# Crystals that contain aluminium: density, Grüneisen parameter, formation energy and heat capacity at 300 K

This data set contains 18 crystals that contain aluminium. For each, UPET with PET-OMAD-S provides the calculated density, Grüneisen parameter, formation energy and heat capacity at 300 K.

```
crystal,structure,density (g/cm³),Grüneisen parameter at 300 K,formation energy (eV/atom),isobaric heat capacity at 300 K (J/(K·mol of atoms))
AlCuIr2,P4/mmm,15.201,2.3,-0.3483,23.4
Al2CuAu,P2/m,8.836,3.0,-0.2253,24.6
Al3GaAu2,Pn-3m,8.297,1.7,-0.3850,23.7
ZrAlCu2,Heusler,6.938,1.9,-0.3746,23.9
ScAlIn2N4,Cmmm,6.604,2.6,-0.6503,20.7
InAlN2,I-42d,5.535,0.6,-0.7310,17.7
AlGa3Sb4,P-43m,5.235,0.7,-0.1203,23.7
V2Al,I4/mmm,5.148,1.2,-0.1449,22.6
Ga3AlAs4,R3m,4.885,0.7,-0.3398,23.1
AlGaInP3,Imm2,3.849,0.4,-0.3756,21.8
AlGa3P4,P-43m,3.700,0.6,-0.4414,21.7
TiAl2B6,R-3m,3.646,1.8,-0.3839,15.5
SrAl2,cubic Laves,3.421,1.7,-0.2734,24.3
ScAlN2,R3m,3.366,0.8,-1.5016,17.4
ScAl3N4,Cm,3.331,0.7,-1.5052,16.5
SrAl2H2,P-3m1,2.988,1.4,-0.3260,17.7
Al3AsP2,P3m1,2.838,0.4,-0.5170,21.2
NaAlSi,P4/nmm,2.103,1.3,-0.0885,23.3
```

As a rule, though not without exceptions, the heat capacity at 300 K is higher where the formation energy is higher. V2Al and ZrAlCu2 run against this tendency: V2Al has the higher formation energy (-0.1449 eV/atom against -0.3746 eV/atom), yet its heat capacity at 300 K is lower (22.6 J/(K·mol of atoms) against 23.9 J/(K·mol of atoms)). The heat capacity at 300 K ranges from 15.5 J/(K·mol of atoms) for TiAl2B6 to 24.6 J/(K·mol of atoms) for Al2CuAu.